vdW-DF-cx calculations in SIESTA give the work function and net spin moment per atom shown below for 6 films with (11-20) faces. These calculations use structures relaxed with PBEsol.

```
crystal          crystal structure   film  work function (eV)  net moment per atom (μB)
CoNiRu(11-20)                 P3m1  3.8 Å                4.10                     0.783
CoRh(11-20)                WC type  3.9 Å                4.22                     1.292
CrAgS2(11-20)                  R3m  5.2 Å                5.01                     0.750
NiPt(11-20)                WC type  5.4 Å                5.05                     0.527
CrAgTeSe(11-20)                R3m  8.6 Å                5.15                     0.750
Mn2ZnO6(11-20)               P-31m  9.6 Å                6.38                     0.444
```

Crystals whose net spin moment per atom is larger tend to have a smaller work function. This does not hold for CoRh(11-20) and CoNiRu(11-20). Although CoRh(11-20) has the larger net spin moment per atom (1.292 μB against 0.783 μB), its work function of 4.22 eV is larger than the 4.10 eV of CoNiRu(11-20). The largest net spin moment per atom belongs to CoRh(11-20) (1.292 μB), the smallest to Mn2ZnO6(11-20) (0.444 μB).